### Crystals of space group P6_3/mmc that contain hydrogen: minimum direct gap and density

Here we give calculated minimum direct gap and density for 7 crystals of space group P6_3/mmc that contain hydrogen. All values come from PBE runs in GPAW.

| crystal | minimum direct gap (eV) | density (g/cm³) |
|---|---|---|
| BaReH9 | 3.8 | 4.834 |
| CaHCl | 3.7 | 2.434 |
| SrReH9 | 3.7 | 4.660 |
| RbH | 3.4 | 2.176 |
| CaReH9 | 3.2 | 4.293 |
| LiH | 3.1 | 0.697 |
| CaH2 | 2.4 | 2.081 |

- Broadly, a larger minimum direct gap goes with a higher density in this set.
- CaHCl runs against this trend: its minimum direct gap is larger than that of CaReH9 (3.7 eV against 3.2 eV), yet its density, at 2.434 g/cm³, is lower than the 4.293 g/cm³ of CaReH9.
- For the 3 crystals that contain rhenium, the mean density is 4.596 g/cm³, compared with 1.847 g/cm³ for all other entries.
- In the series CaReH9 4.293 g/cm³, SrReH9 4.660 g/cm³, BaReH9 4.834 g/cm³, each step down the group brings a rise in density.